**Gap between filled and empty levels and maximum atomic spin moment of point defects in crystals that contain caesium**

We collect here the gap between filled and empty levels and maximum atomic spin moment of 9 point defects in crystals that contain caesium. PBE calculations in CP2K 2026.2 provide every value. Before these calculations, the crystal structures had been relaxed with PBEsol.

```
crystal     crystal structure                                                                 defect  gap between filled and empty levels (eV)  max. spin moment of an atom (μB)
CsMnCl3                   R3m                             Cs vacancy (site 3 of 3), cell of 29 atoms                                     0.000                              4.65
Cs2PdI6                 Fm-3m                                           Pd vacancy, cell of 35 atoms                                     0.000                              0.00
Cs2PtF6                 Fm-3m                                                                4.17% O                                     0.000                              0.66
Cs2SiAsP                 Ima2                                     P-on-Si antisite, cell of 30 atoms                                     0.093                              0.24
Cs2Ni3P2I2               Fmm2                                                               8.33% Cu                                     0.153                              0.25
Cs2BrCl                P4/mmm  Cl vacancy, +1.2% biaxial strain in the (001) plane, cell of 31 atoms                                     0.192                              0.14
CsCuO                    Cmcm                                                                12.5% F                                     0.362                              0.34
Cs2S3                  Cmc2_1                                                               8.33% As                                     0.522                              0.70
CsNiCl3              P6_3/mmc                                                               12.5% Cu                                     0.681                              1.46
```

Across the table, the maximum atomic spin moment and the gap between filled and empty levels appear unrelated. Of the crystals in the table, 3 contain chlorine. Their mean maximum atomic spin moment is 2.08 μB, against 0.36 μB for the remainder.